# Poisson's ratio and elastic constant C44 for crystals that contain cadmium

Calculations with MACE-MPA-0 in MACE 0.3.16 provided the Poisson's ratio and elastic constant C44 for the 13 crystals that contain cadmium in the following table. Some of these crystals exist only on paper, and calculations like these cannot tell which of them can be made.

| crystal | structure | Poisson's ratio | C44 (GPa) |
|---|---|---|---|
| MgZnCd2Sn4O12 | R3 | 0.35 | 28.67 |
| MnCdTe2 | R-3m | 0.32 | 18.94 |
| CdHg2Te3 | P3m1 | 0.33 | 11.42 |
| Cd3HgSeS3 | P3m1 | 0.36 | 12.24 |
| Mg3Cd2Te2Se3 | R3m | 0.34 | 11.82 |
| NaGa2Cd | Heusler | 0.37 | 16.16 |
| Cd2PI | R-3m | 0.37 | 8.88 |
| PrMg2Cd | Heusler | 0.23 | 33.85 |
| Cd3Te2S | I-4m2 | 0.35 | 18.66 |
| CdZnS2 | I-42d | 0.33 | 34.26 |
| TlCd3 | R-3m | 0.44 | 5.36 |
| In2CdS4 | I-4 | 0.27 | 26.79 |
| Mg3Zn2CdO6 | P3m1 | 0.30 | 32.51 |

There is a tendency for the Poisson's ratio to be lower where the elastic constant C44 is higher. This does not hold for CdZnS2 and In2CdS4. The elastic constant C44 of CdZnS2 is higher (34.26 GPa against 26.79 GPa), while its Poisson's ratio is higher (0.33 against 0.27).

Of all entries, TlCd3 has the highest Poisson's ratio (0.44) and PrMg2Cd the lowest (0.23). A close match in elastic constant C44 does not mean a close match in Poisson's ratio: PrMg2Cd and CdZnS2 have 33.85 GPa and 34.26 GPa, but 0.23 and 0.33.